Crystals of space group R3m that contain nitrogen: band gaps

For 11 crystals of space group R3m that contain nitrogen, the table gives the band gaps as calculated with AM05 in Quantum ESPRESSO 7.5. The crystal structures used here are relaxed beforehand with r2SCAN. The column for mean atomic mass comes from the formula alone.

| crystal | band gap (eV) | mean atomic mass (u) |
|---|---|---|
| Sc2GaIn2N5 | 0.92 | 45.93 |
| Sc2Ga2InN5 | 1.47 | 41.42 |
| Sc2AlGa2N5 | 1.27 | 32.64 |
| LiCNO | 4.84 | 12.24 |
| Sc2AlIn2N5 | 0.92 | 41.66 |
| NaCNO | 4.60 | 16.25 |
| AgCNO | 1.88 | 37.47 |
| AlGa4Sb3N2 | 0.00 | 69.92 |
| Ti3Mo2C2N3 | 0.00 | 40.15 |
| AlGa4As3N2 | 0.00 | 55.87 |
| YSc2Ga2N5 | 0.76 | 38.83 |

On average, the band gap comes to 3.77 eV for the 3 crystals that contain oxygen and to 0.67 eV for the rest. Crystals with a higher mean atomic mass mostly have a smaller band gap. Compare Sc2GaIn2N5 with Ti3Mo2C2N3: Sc2GaIn2N5 has the higher mean atomic mass, 45.93 u against 40.15 u, while its band gap of 0.92 eV is larger than the 0.00 eV of Ti3Mo2C2N3.